**Computed transverse speed of sound and estimated Vickers hardness of some crystals of space group P-43m**

The table collects calculated transverse speed of sound and estimated Vickers hardness for 13 crystals of space group P-43m. The method was PET-MAD-S 1.6, and the program UPET. The mean atomic mass needs no calculation of this kind, since it follows from the formula alone.

| crystal | transverse speed of sound (km/s) | estimated Vickers hardness (GPa) | mean atomic mass (u) |
|---|---|---|---|
| Al4PN3 | 5.8 | 15.3 | 23 |
| Al4AsP3 | 4.1 | 6.8 | 34 |
| Si7Sn | 4.0 | 7.1 | 39 |
| Al4SbP3 | 3.7 | 6.2 | 40 |
| Si4Ge3C | 4.1 | 9.9 | 43 |
| Al4As3P | 3.5 | 6.3 | 45 |
| Ga4AsN3 | 3.7 | 12.1 | 49 |
| Si5Sn3 | 3.0 | 5.5 | 62 |
| In4PN3 | 2.6 | 6.5 | 67 |
| Ga4As3P | 2.9 | 6.4 | 67 |
| In4AsN3 | 2.5 | 6.2 | 72 |
| In4As3P | 2.2 | 3.8 | 89 |
| In4Sb3As | 1.9 | 3.1 | 112 |

On the whole, the transverse speed of sound is higher where the estimated Vickers hardness is higher, though the tendency is not without exceptions. An exception is In4PN3: its estimated Vickers hardness is higher than that of Al4SbP3 (6.5 GPa against 6.2 GPa), yet its transverse speed of sound is lower (2.6 km/s against 3.7 km/s). Along Al4As3P 6.3 GPa, Ga4As3P 6.4 GPa, In4As3P 3.8 GPa, where one element moves down its group while the rest stay the same, the estimated Vickers hardness follows no consistent direction.